## Calculated formation energy and band gap for crystals that contain zinc

What follows is a table of 7 crystals that contain zinc with their formation energy and band gap. None of the values is measured. All were calculated at the r2SCAN level using VASP.

```
crystal               formation energy (eV/atom)  band gap (eV)
Th2ZnN3 (Immm)                           -1.4219          0.000
Ta3Nb3Zn4 (Amm2)                          0.0481          0.000
ZnTe (rock salt)                         -0.2290          0.000
ZnCu2Pd (Heusler)                        -0.1763          0.000
ZnHg2TeS2 (Imm2)                         -0.3771          0.181
Zn6Cd6Te2SeS9 (P31m)                     -0.7828          1.170
MgZn3Si2Ge2O12 (P1)                      -2.2798          3.538
```

- On the whole, crystals with a higher formation energy have a smaller band gap, though there are exceptions.
- One exception is ZnHg2TeS2 compared with Th2ZnN3. Although the formation energy of ZnHg2TeS2 is higher, at -0.3771 eV/atom against -1.4219 eV/atom, its band gap of 0.181 eV is larger than the 0.000 eV of Th2ZnN3.
- The highest formation energy in the table belongs to Ta3Nb3Zn4, at 0.0481 eV/atom, and the lowest to MgZn3Si2Ge2O12, at -2.2798 eV/atom.